The table collects rSCAN results from VASP 6.6.1 for the band gaps of 8 crystals of space group C2 that contain oxygen. The structures come from a prior relaxation with r2SCAN. Only the mean atomic mass derives from the formula itself, not from the calculations.

```
crystal	mean atomic mass (u)	band gap (eV)
LuScSi2O7	35.28	5.3
YScTa2O8	51.98	4.3
LuInSi2O7	41.63	4.2
KLiNb2O6	32.78	3.9
GeSnO4	42.56	3.1
Li7Mn4RhO12	23.47	0.6
Li7Mn4CoO12	21.64	0.6
Li7Mn4IrO12	27.19	0.6
```

Crystals that contain manganese, 3 in number, reach a mean band gap of 0.6 eV, while the others reach 4.2 eV. Crystals with a larger band gap tend to have a higher mean atomic mass as well, although the trend is not strict. The tendency does not hold for LuScSi2O7 and GeSnO4. With a band gap of 5.3 eV, LuScSi2O7 exceeds GeSnO4 (3.1 eV) in this respect, but its mean atomic mass of 35.28 u is lower than that of GeSnO4, which is 42.56 u.

Some of these crystals exist only on paper, and calculations of this kind do not tell whether the others can be made.